## Table of minimum direct gaps for crystals of space group I-42m

Here are the minimum direct gaps of 12 crystals of space group I-42m, as obtained from SCAN calculations with VASP 6.6.1. These runs start from structures that had already been relaxed with r2SCAN. The mean atomic mass column needs no calculation, since it is fixed by the formula.

| crystal | minimum direct gap (eV) | mean atomic mass (u) |
|---|---|---|
| KLaHf2O6 | 4.6 | 63.10 |
| KLaZr2O6 | 4.2 | 45.64 |
| CaHf2PbO6 | 3.8 | 70.03 |
| CaZr2PbO6 | 3.6 | 52.57 |
| LuScAl2O6 | 3.5 | 36.99 |
| LaAl2BiO6 | 2.9 | 49.78 |
| CaSn2PbO6 | 2.7 | 58.07 |
| HfSn3O8 | 2.5 | 55.22 |
| KLaTi2O6 | 2.3 | 36.97 |
| LuY2ScO6 | 2.1 | 49.37 |
| Zn4Te3Se | 1.5 | 90.41 |
| Li2HgSiTe4 | 1.0 | 94.12 |

Sorting by mean atomic mass does not put the minimum direct gap in any recognizable order. KLaHf2O6 has the largest minimum direct gap in the table at 4.6 eV, and Li2HgSiTe4 the smallest minimum direct gap at 1.0 eV. The minimum direct gap rises steadily down the group in KLaTi2O6 2.3 eV, KLaZr2O6 4.2 eV, KLaHf2O6 4.6 eV. Of these crystals, 3 contain potassium. Their mean minimum direct gap is 3.7 eV, while the others have a mean of 2.6 eV.